Below are the elastic constant C12, minimum optical phonon frequency and formation energy of 15 crystals that contain niobium, each calculated with SevenNet-0 using SevenNet.

| crystal | C12 (GPa) | min. optical phonon at Γ (cm⁻¹) | formation energy (eV/atom) |
|---|---|---|---|
| NbMo2 (CdI2 type) | 215 | 117.62 | −0.1820 |
| Nb2Mn (P-3m1) | 125 | 117.51 | 0.0510 |
| NbMo2CN2 (P3m1) | 260 | 91.53 | −0.3924 |
| Nb4BP2C (P-3m1) | 157 | 86.97 | −0.8524 |
| Ta2NbC3 (P-3m1) | 202 | 78.33 | −0.6079 |
| Nb3MoN4 (P-6m2) | 233 | 63.80 | −0.7811 |
| TiNbCo4 (F-43m) | 167 | 62.17 | −0.2592 |
| TaNbP2 (P-3m1) | 116 | 53.19 | −0.9052 |
| TiNbInC (P6_3mc) | 95 | 51.35 | −0.6228 |
| NbAlMoC (P-6m2) | 138 | 48.39 | −0.3950 |
| NbGa10Mo (R-3) | 75 | 40.28 | −0.1606 |
| TaNb2Ru3 (P4/mmm) | 212 | −39.93 | −0.2525 |
| SrCaNb2O6 (P4/mmm) | 101 | −79.00 | −2.7342 |
| Nb2S5 (I4/mmm) | 81 | −93.35 | −0.5827 |
| K2NbSbO6 (P4/mmm) | 64 | −174.74 | −2.0172 |

For elastic constant C12, the range runs from 64 GPa for K2NbSbO6 up to 260 GPa for NbMo2CN2. The elastic constant C12 and the minimum optical phonon frequency tend to rise together in this table. I note an exception in TaNb2Ru3 and Nb2Mn. The elastic constant C12 is 212 GPa for TaNb2Ru3 and 125 GPa for Nb2Mn, and the minimum optical phonon frequency is −39.93 cm⁻¹ and 117.51 cm⁻¹, so the minimum optical phonon frequency of TaNb2Ru3 is lower. NbMo2 and TaNb2Ru3 share almost the same elastic constant C12, at 215 GPa and 212 GPa, but their minimum optical phonon frequency differs, 117.62 cm⁻¹ for NbMo2 and −39.93 cm⁻¹ for TaNb2Ru3.

Negative entries in this table are imaginary frequencies. They show that the structure is not stable in this form.